Table of maximum zone-centre phonon frequency without LO shift, elastic constant C11, shear modulus and elastic constant C33: crystals of space group P3m1

I computed the maximum zone-centre phonon frequency without LO shift, elastic constant C11, shear modulus and elastic constant C33 for 8 crystals of space group P3m1 with MACE-MPA-0, using MACE, and collect the results in the following table.

```
crystal	max. phonon at Γ, no LO shift (cm⁻¹)	C11 (GPa)	shear modulus (GPa)	C33 (GPa)
Ge7Sn2C3	701.35	77.75	15.8	88.8
Al3SbAsP	420.47	118.81	31.4	131.6
InNi2AgSb	194.26	146.72	39.8	158.2
Al3CoAg	360.25	193.28	63.9	254.6
MgZnO2	507.16	194.38	43.4	174.0
FeCoPd	239.68	251.74	62.9	305.1
Al2Ga3InN6	766.04	313.69	90.8	355.1
Co8RhRu	249.81	366.81	102.0	391.1
```

The shear modulus ranges from 15.8 GPa for Ge7Sn2C3 up to 102.0 GPa for Co8RhRu. In most cases, the crystal with the higher elastic constant C33 also has the higher shear modulus. I note an exception in FeCoPd and Al3CoAg: FeCoPd has the higher elastic constant C33 (305.1 GPa, against 254.6 GPa for Al3CoAg), while its shear modulus of 62.9 GPa is lower than the 63.9 GPa of Al3CoAg. The mean shear modulus is 76.3 GPa among the 3 crystals that contain cobalt and 44.2 GPa among the others.